Calculated band gaps for crystals that contain caesium

The following table covers 6 crystals that contain caesium and gives their band gaps as calculated with revTPSS in VASP. The structures are relaxed with r2SCAN first and then used as they are. The mean atomic mass column reflects the formula of each crystal, not a computed value.

| crystal | structure | band gap (eV) | mean atomic mass (u) |
|---|---|---|---|
| Cs6Br4O | R-3c | 2.3 | 103.01 |
| CsMnI3 | P6_3/mmc | 2.1 | 113.71 |
| CsSb | P2_12_12_1 | 0.7 | 127.34 |
| Cs3Bi | P6_3/mmc | 0.0 | 151.93 |
| Cs2AuSbI6 | P4/mmm | 0.0 | 134.59 |
| CsSb | P6_3/mmc | 0.0 | 127.34 |

The mean atomic mass and the band gap mostly move in opposite directions across the table. Averaged over the 3 crystals that contain antimony, the band gap is 0.2 eV. The other crystals average 1.5 eV.